### Table of calculated mean nearest-neighbour distance, formation energy, band gap and density: crystals that contain zirconium

The table collects the calculated mean nearest-neighbour distance, formation energy, band gap and density of 11 crystals that contain zirconium, obtained with rev-vdW-DF2 as implemented in VASP.

```
crystal            mean nearest-neighbour distance (Å)  formation energy (eV/atom)  band gap (eV)  density (g/cm³)
Zr2TiMoTe8 (P2/m)                                2.802                      -0.616           0.00             6.81
ZrTe2S (P2_1/m)                                  2.727                      -0.931           0.00             6.12
ZrReTe2S2 (P-6m2)                                2.682                      -0.443           0.00             7.29
ZrSn2Se4S2 (P3m1)                                2.679                      -0.734           0.22             5.28
ZrSn3Se5S3 (P3m1)                                2.665                      -0.673           0.45             5.23
ZrHfTeSeS2 (Pm)                                  2.630                      -1.397           0.00             5.97
ZrTiPtSe6 (R3)                                   2.578                      -0.900           0.23             6.49
ZrSn2S6 (C2/m)                                   2.575                      -0.866           0.44             4.17
Zr2HfVS8 (P3m1)                                  2.515                      -1.491           0.00             4.41
ZrHfCl8 (P2)                                     2.388                      -1.992           3.51             3.41
ZrW2O8 (P-3m1)                                   1.813                      -2.594           3.44             5.43
```

A mean band gap of 0.16 eV is obtained for the 7 crystals that contain sulfur, and one of 1.79 eV for the rest. In most cases, the band gap is smaller where the mean nearest-neighbour distance is larger. An exception to this tendency is provided by ZrSn3Se5S3 and Zr2HfVS8: ZrSn3Se5S3 has the larger mean nearest-neighbour distance of the two (2.665 Å against 2.515 Å), yet its band gap (0.45 eV) is larger than that of Zr2HfVS8 (0.00 eV). Likewise, the mean nearest-neighbour distance of ZrSn2Se4S2 is larger than that of ZrHfTeSeS2 (2.679 Å compared with 2.630 Å), whereas its band gap is larger (0.22 eV against 0.00 eV).